### Computed values of electron mean free path at 300 K and transverse speed of sound in crystals that contain indium

The workflow computed electron mean free path at 300 K and transverse speed of sound for 7 crystals that contain indium. It used PBEsol as the method and the unnamed code as the program. The results are collected in the following table.

| crystal | structure | electron mean free path at 300 K (nm) | transverse speed of sound (km/s) |
|---|---|---|---|
| InAgAu2 | I-4m2 | 13 | 1.359 |
| InAu2Pd | P4/mmm | 8 | 1.421 |
| In2Au | antifluorite | 15 | 1.480 |
| In2Pd | P4/mmm | 10 | 1.618 |
| In2Ir | P4/mmm | 16 | 2.007 |
| InAuPd2 | P4/mmm | 28 | 2.138 |
| Ti2InGe | P6_3/mmc | 5 | 2.738 |

The electron mean free path at 300 K does not follow the transverse speed of sound in any clear way here.